**A table of density of states near the Fermi level and formation energy for crystals that contain aluminium**

For 10 crystals that contain aluminium, we calculated the density of states near the Fermi level and formation energy using rev-vdW-DF2 as implemented in CP2K 2026.2, and the results are collected here.

```
crystal               DOS within 0.2 eV of the Fermi level (states/eV per atom)  formation energy (eV/atom)
Al2BAsN2 (I-4m2)                                                           0.27                       -0.48
Al2Cu5Pt (R-3m)                                                            0.27                       -0.26
Al2Cu (antifluorite)                                                       0.28                       -0.21
Rb2AlTlCl6 (P4/mmm)                                                        0.11                       -1.60
AlCu2Ag (P-6m2)                                                            0.36                        0.17
NbAlAs2Cl2 (P2/m)                                                          0.50                       -0.57
Li2AlRh (F-43m)                                                            0.34                       -0.40
Al2Cu5Ag (R-3m)                                                            0.27                       -0.11
LaAlPb (I4_1md)                                                            0.41                       -0.37
AlIn4AsN4 (Imm2)                                                           0.15                       -0.19
```

The formation energy is highest for AlCu2Ag (0.17 eV/atom) and lowest for Rb2AlTlCl6 (-1.60 eV/atom). The formation energy does not follow the density of states near the Fermi level in any obvious way here. The 4 crystals that contain copper have a mean formation energy of -0.10 eV/atom, compared with -0.60 eV/atom for the rest.